**Point defects in crystals that contain silicon, with maximum gap near the Fermi level and maximum shift of a host atom**

Each of the 8 point defects in crystals that contain silicon in this table has its maximum gap near the Fermi level and maximum shift of a host atom given, calculated with PBEsol in GPAW 26.7.0.

```
crystal,crystal structure,defect,max. gap near the Fermi level (eV),max. shift of a host atom (Å)
SiO2,P1,"O vacancy (site 4 of 8), cell of 23 atoms",4.79,0.426
Zr2SiGeO8,P-4m2,"Ge-on-Zr antisite, cell of 24 atoms",3.89,0.170
SiGeN2O,Cm,"Si-on-Ge antisite, cell of 30 atoms",3.55,0.188
Si3Ge3N8,P-6,"H interstitial, cell of 29 atoms",3.11,0.165
Ge2SiN4,P2_1/m,"Si interstitial, cell of 29 atoms",1.47,0.511
SiC,P6_3mc,"C vacancy (site 2 of 3), cell of 47 atoms",0.63,0.101
Si7Ge,C2/m,"Ge-on-Si antisite (site 1 of 7), cell of 32 atoms",0.49,0.040
SiGe,Imm2,"Li interstitial, +1.2% biaxial strain in the (110) plane, cell of 33 atoms",0.39,0.089
```

The maximum gap near the Fermi level ranges from 0.39 eV for the Li interstitial in SiGe up to 4.79 eV for the O vacancy in SiO2. Crystals with a larger maximum shift of a host atom mostly have a larger maximum gap near the Fermi level too. Compare the Si interstitial in Ge2SiN4 and the Ge-on-Zr antisite in Zr2SiGeO8. The maximum shift of a host atom of the Si interstitial in Ge2SiN4 is larger, 0.511 Å against 0.170 Å, but its maximum gap near the Fermi level is smaller: 1.47 eV against 3.89 eV.